## Calculated values of density and volume per atom for crystals that contain zinc

Calculations with rigid-ion Morse in LAMMPS were carried out for 9 crystals that contain zinc. The resulting density and volume per atom are summarized in the table. The mean atomic mass is not a result of the calculations but follows directly from the chemical formula.

```
crystal      structure  density (g/cm³)  volume per atom (Å³)  mean atomic mass (u)
Mg5ZnO6          P-6m2            3.494                  11.2                  23.6
ZnO              Pm-3n            4.716                  14.3                  40.7
MgZn3O4          P-43m            5.017                  11.8                  35.6
MgZn3O4             Pc            5.018                  11.8                  35.6
TiZn3NiSiO8        R3m            5.443                  10.0                  32.8
BaZnO2          P3_121            5.707                  17.1                  58.7
MgZn2O3          P-3m1            6.104                   9.2                  33.8
Zn2Sn3O8        P6_3mc            6.521                  12.0                  47.3
ZnCoO2            R-3m            6.984                   9.3                  39.1
```

In most cases, the mean atomic mass is higher where the volume per atom is larger. An exception to this tendency is provided by Mg5ZnO6 and MgZn2O3: Mg5ZnO6 has the larger volume per atom of the two (11.2 Å³ against 9.2 Å³), yet its mean atomic mass (23.6 u) is lower than that of MgZn2O3 (33.8 u). The volume per atom is largest for BaZnO2 (17.1 Å³) and smallest for MgZn2O3 (9.2 Å³).